Table of maximum shift of a host atom and maximum gap near the Fermi level across point defects in crystals that contain nitrogen

Using r2SCAN in the unnamed plane-wave code, we computed the maximum shift of a host atom and maximum gap near the Fermi level of 10 point defects in crystals that contain nitrogen. The table summarizes what came out.

```
crystal,crystal structure,defect,max. shift of a host atom (Å),max. gap near the Fermi level (eV)
GaInN2,P-4m2,"In vacancy, −0.5% biaxial strain in the (001) plane, cell of 31 atoms",0.144,0.206
InN,rock salt,"H interstitial, cell of 33 atoms",0.265,0.317
Y2Sc2InN5,C2/m,"H interstitial, cell of 31 atoms",0.265,1.221
GaN,wurtzite,"Ga interstitial, +0.75% biaxial strain in the (0001) plane, cell of 37 atoms",0.216,1.288
Ga3InN4,P6_3mc,"Ga-on-In antisite, cell of 48 atoms",0.155,1.579
AlGaIn2N4,P2_1,"N vacancy (next to 1 Ga and 3 In), cell of 31 atoms",0.197,1.782
ScInN2,Pmn2_1,"Li interstitial, cell of 33 atoms",0.126,1.845
Sc2GaIn2N5,Cm,"In-on-Sc antisite (site 1 of 2), cell of 30 atoms",0.058,1.928
Al5GaN6,Cm,"Ga-on-Al antisite (site 3 of 5), cell of 36 atoms",0.056,4.218
Si3N4,P6_3/m,"Li interstitial, cell of 43 atoms",0.060,4.903
```

Of the crystals listed, the Li interstitial in Si3N4 has the largest maximum gap near the Fermi level (4.903 eV) and the In vacancy in GaInN2 has the smallest maximum gap near the Fermi level (0.206 eV). Sorting by maximum shift of a host atom and by maximum gap near the Fermi level gives broadly opposite orders, since crystals with a larger maximum shift of a host atom tend to have a smaller maximum gap near the Fermi level.

The Ga interstitial in GaN and the In vacancy in GaInN2 go against this tendency. The maximum shift of a host atom of the Ga interstitial in GaN (0.216 Å) is larger than that of the In vacancy in GaInN2 (0.144 Å), yet its maximum gap near the Fermi level (1.288 eV) is larger than the maximum gap near the Fermi level of the In vacancy in GaInN2 (0.206 eV). Group the rows into the 7 crystals that contain indium and the rest. The first group has a mean maximum gap near the Fermi level of 1.268 eV, the second a mean of 3.470 eV.